### Table of bulk modulus, formation energy and Young's modulus, crystals of space group P2/m

Below are bulk modulus, formation energy and Young's modulus of 16 crystals of space group P2/m. The values come from PBE+D3(BJ) calculations run in VASP 6.6.1.

```
crystal    bulk modulus (GPa)  formation energy (eV/atom)  Young's modulus (GPa)
ScAgBr4                    17                       -1.43                   18.3
MnPbI2Cl2                  18                       -1.00                   23.3
Mg2Br3Cl                   20                       -1.80                   29.2
CaMgCl4                    21                       -2.24                   28.7
MgZnBr4                    22                       -1.37                   29.2
MgZnCl4                    24                       -1.59                   31.6
Bi4Se3S3                   37                       -0.43                   57.8
Hf3PtS8                    38                       -1.35                   55.9
Sb4Se3S3                   39                       -0.29                   62.6
Sb4Te3Se3                  39                       -0.19                   61.6
HfPtSe4                    39                       -0.76                   57.0
Hf2PtSnS8                  41                       -1.10                   69.7
TiPtSe2S2                  42                       -0.75                   60.2
HfTaSe4                    43                       -1.04                   78.5
HfNbS4                     46                       -1.38                   85.4
MgZnH4O4                   59                       -1.49                   93.6
```

The table shows a tendency for bulk modulus to follow Young's modulus. Crystals with a higher Young's modulus mostly have a higher bulk modulus. An exception: Sb4Se3S3 has a higher Young's modulus than TiPtSe2S2 (62.6 GPa, 60.2 GPa), while its bulk modulus of 39 GPa is lower than the 42 GPa of TiPtSe2S2.